## Density, minimum direct gap and mean nearest-neighbour distance for a set of crystals of three elements

The table lists 7 crystals of three elements together with their density, minimum direct gap and mean nearest-neighbour distance, calculated with PW91 in GPAW 26.7.0. Unlike the other columns, the mean atomic mass is obtained from the formula and not from calculation.

| crystal | structure | density (g/cm³) | minimum direct gap (eV) | mean atomic mass (u) | mean nearest-neighbour distance (Å) |
|---|---|---|---|---|---|
| Cs2HfCl6 | Fm-3m | 3.55 | 4.2 | 73.0 | 2.76 |
| MgSiN2 | I-42d | 3.08 | 3.7 | 20.1 | 1.85 |
| Cs2SnCl6 | Fm-3m | 3.24 | 2.7 | 66.4 | 2.77 |
| MgAl2S4 | spinel | 2.56 | 2.6 | 29.5 | 2.43 |
| LaH2F | P6/mmm | 3.77 | 2.5 | 40.0 | 2.37 |
| AlGa2P3 | P3m1 | 3.40 | 1.7 | 43.2 | 2.39 |
| Cs2SnI6 | Fm-3m | 4.39 | 0.2 | 127.3 | 3.21 |

Crystals with a higher density tend to have a higher mean atomic mass as well. A counterexample is provided by LaH2F and Cs2SnCl6. The density is 3.77 g/cm³ for LaH2F and 3.24 g/cm³ for Cs2SnCl6, so that of LaH2F is higher. The mean atomic mass is 40.0 u for LaH2F and 66.4 u for Cs2SnCl6, so that of LaH2F is lower. Comparing Cs2SnCl6 with LaH2F, the heavier atoms of Cs2SnCl6 would raise its density, but its volume per atom of 34.1 Å³, compared with 17.6 Å³, lowers it by more. The lower density of Cs2SnCl6 results from this alone. The mean density is 3.73 g/cm³ over the 3 crystals that contain caesium and 3.20 g/cm³ over the remaining ones.